This table contains 11 crystals that contain gallium together with their Debye temperature and formation energy. None of the values were taken from elsewhere, since I calculated all of them with PBE in the unnamed code.

```
crystal	elastic Debye temperature (K)	formation energy (eV/atom)
GaInO3 (C2/m)	430	-1.70
AlGaO3 (cubic perovskite)	558	-1.52
Sc4AlGaN6 (C2/m)	778	-1.41
Sr6AlGaN6 (P-6)	354	-0.70
ScAl2GaIn2N6 (Cm)	517	-0.70
Ga3InS6 (R3)	287	-0.50
Ga5InP6 (Cm)	396	-0.38
AlGa2SbAs2 (Pm)	305	-0.30
AlGa5Sb2As4 (P1)	299	-0.29
GaIn3As2P2 (R3m)	278	-0.26
Ga2SbAs (Pmc2_1)	275	-0.22
```

When I compared the formation energy with the Debye temperature, a higher formation energy was most of the time linked to a lower Debye temperature. I noticed at least one case that does not fit. With −1.41 eV/atom, the formation energy of Sc4AlGaN6 is higher than the −1.70 eV/atom of GaInO3, but the Debye temperature of Sc4AlGaN6 is higher, at 778 K against 430 K.

AlGa2SbAs2 and Ga3InS6 also do not follow the pattern. With −0.30 eV/atom, AlGa2SbAs2 has the higher formation energy of the two (Ga3InS6 has −0.50 eV/atom), but its Debye temperature is higher: 305 K for AlGa2SbAs2 and 287 K for Ga3InS6. The Debye temperature ranges from 275 K for Ga2SbAs to 778 K for Sc4AlGaN6. If I only take the 3 crystals that contain nitrogen, the mean Debye temperature is 550 K. The other crystals give a mean of 354 K.